Density and volume per atom of elemental crystals

We calculated the density and volume per atom of 11 elemental crystals with PBE, running the calculations in the unnamed code. The table gathers the results.

| crystal | structure | density (g/cm³) | volume per atom (Å³) |
|---|---|---|---|
| Fe | I4/mmm | 8.18 | 11.34 |
| P | Pmmm | 3.19 | 16.10 |
| Si | P6_3/mmc | 2.28 | 20.44 |
| P | P-4n2 | 2.45 | 21.03 |
| Mg | fcc | 1.75 | 23.08 |
| Ge | P6_522 | 4.85 | 24.88 |
| Br | P-1 | 3.37 | 39.41 |
| Te | P4/nmm | 5.17 | 40.99 |
| I | P4/mmm | 3.92 | 53.80 |
| Sb | I4_132 | 3.05 | 66.27 |
| Rb | I4/mmm | 1.61 | 88.37 |

Scanning the density column, you will find the largest value for Fe, at 8.18 g/cm³, and the smallest for Rb, at 1.61 g/cm³. If you look for a link between volume per atom and density here, you will not find a clear one. We can write the density as the mean atomic mass divided by the volume per atom. For a mass in u and a volume in Å³, the factor 1.6605 turns this into g/cm³.